Calculated band gap, ionisation energy and electron affinity for films that contain indium

Using PySCF with RPBE+D3(BJ), the band gap, ionisation energy and electron affinity were calculated for 6 films that contain indium. The table shows the results. Before these calculations, the structures had been relaxed with another method, PBEsol.

```
crystal         crystal structure                    film  band gap (eV)  ionisation energy (eV)  electron affinity (eV)
In2AsN(110)                     –   9 Å, N at the surface           0.18                    4.72                     4.5
In2AsP(110)                     –   9 Å, P at the surface           0.99                    5.16                     4.2
Al3In2P5(100)                Imm2                   8.0 Å           1.51                    5.57                     4.1
InAs(110)                       –  9 Å, As at the surface           0.95                    4.85                     3.9
AlInAs2(11-20)                R3m                  12.5 Å           1.13                    4.93                     3.8
In2SbAs(110)                    –  9 Å, Sb at the surface           0.73                    4.39                     3.7
```

On the whole, the ionisation energy is higher where the band gap is larger. Compare AlInAs2(11-20) with In2AsP(110). The band gap of AlInAs2(11-20) is larger (1.13 eV against 0.99 eV), while its ionisation energy is lower (4.93 eV against 5.16 eV). Of all the crystals listed, Al3In2P5(100) has the highest ionisation energy (5.57 eV) and In2SbAs(110) the lowest (4.39 eV).